## Worked example: formation energies of crystals that contain mercury

For this exercise, 8 crystals that contain mercury were calculated with PBEsol in the unnamed plane-wave code, and the table gives their formation energies. The mean atomic mass is taken from the formula, not computed in the calculations.

```
crystal              mean atomic mass (u)  formation energy (eV/atom)
HgSn2Pb3Te6 (C2/m)                 152.10                      -0.276
HgSe (zinc blende)                 139.78                      -0.209
In2HgTe4 (Ama2)                    134.38                      -0.244
Zn2Hg3Pb3Se8 (Cmm2)                124.12                      -0.301
Na4ZnHg3As4 (I-42m)                 88.23                      -0.239
Cu2HgSiSe3S (Cm)                    78.09                      -0.319
Mg2Zn2HgSe5 (I-4m2)                 77.48                      -0.779
Zn3CdHg2O6 (Cm)                     67.14                      -0.958
```

On the whole, a higher formation energy goes with a higher mean atomic mass in this table. Not every pair follows this. Although Na4ZnHg3As4 has a higher formation energy than HgSn2Pb3Te6 (-0.239 eV/atom against -0.276 eV/atom), its mean atomic mass is lower (88.23 u against 152.10 u). A mean formation energy of -0.569 eV/atom is found for the 4 crystals that contain zinc, and one of -0.262 eV/atom for the rest.